Crystals of space group Ama2: calculated Poisson's ratio, Debye temperature, volume per atom and longitudinal speed of sound

The following table gives calculated Poisson's ratio, Debye temperature, volume per atom and longitudinal speed of sound for 9 crystals of space group Ama2. The calculations used SevenNet-l3i5 and were carried out in SevenNet.

| crystal | Poisson's ratio | elastic Debye temperature (K) | volume per atom (Å³) | longitudinal speed of sound (km/s) |
|---|---|---|---|---|
| Cu2HgSnTe4 | 0.35 | 157 | 31.04 | 3.06 |
| CdCu2SnTe4 | 0.35 | 166 | 30.96 | 3.22 |
| CdCu2GeTe4 | 0.34 | 178 | 29.46 | 3.36 |
| Ag2HgSnS4 | 0.38 | 179 | 25.62 | 3.53 |
| CdAg2SnS4 | 0.38 | 192 | 25.40 | 3.79 |
| AuPd2Sn | 0.44 | 149 | 17.45 | 3.41 |
| BaTiSnPbO6 | 0.24 | 291 | 15.66 | 3.76 |
| Ni2AuSn | 0.41 | 190 | 15.26 | 3.65 |
| Mn2FeSn | 0.31 | 361 | 13.98 | 4.96 |

The volume per atom spans a range from 13.98 Å³ for Mn2FeSn up to 31.04 Å³ for Cu2HgSnTe4. Sorting by volume per atom and by longitudinal speed of sound gives broadly opposite orders, since crystals with a larger volume per atom tend to have a lower longitudinal speed of sound. A counterexample: CdAg2SnS4 (volume per atom 25.40 Å³, longitudinal speed of sound 3.79 km/s) and Ni2AuSn (volume per atom 15.26 Å³, longitudinal speed of sound 3.65 km/s). The volume per atom of CdAg2SnS4 is larger, yet its longitudinal speed of sound is higher. Splitting the table by whether the crystals contain tellurium gives a mean volume per atom of 30.49 Å³ for those 3 crystals and 18.89 Å³ for the rest.